Table of films with (311) faces with mean nearest-neighbour distance and work function

11 films with (311) faces, each with its mean nearest-neighbour distance and work function. The numbers come from my r2SCAN calculations in VASP 6.6.1.

```
crystal     crystal structure                     film  mean nearest-neighbour distance (Å)  work function (eV)
Pt(311)                   fcc                    3.5 Å                                 2.65               5.449
Ag3Pt(311)                  –  10 Å, Pt at the surface                                 2.74               5.431
Ag3Pd(311)                  –  10 Å, Pd at the surface                                 2.76               4.772
Cu3Pt(311)         Cu3Au type                    5.5 Å                                 2.51               4.717
Al2Pd(311)       antifluorite                    5.3 Å                                 2.48               4.483
AlAg3(311)                  –  10 Å, Al at the surface                                 2.68               4.370
Mg2Si(311)       antifluorite                    5.7 Å                                 2.52               4.361
Ag(311)                     –  10 Å, Ag at the surface                                 2.82               4.125
Ta(311)                   bcc                    4.5 Å                                 2.61               3.853
Mg(311)                   fcc                    5.4 Å                                 3.04               3.765
SrB6(311)               Pm-3m                    6.3 Å                                 1.83               3.646
```

The mean nearest-neighbour distance and the work function show no clear connection here.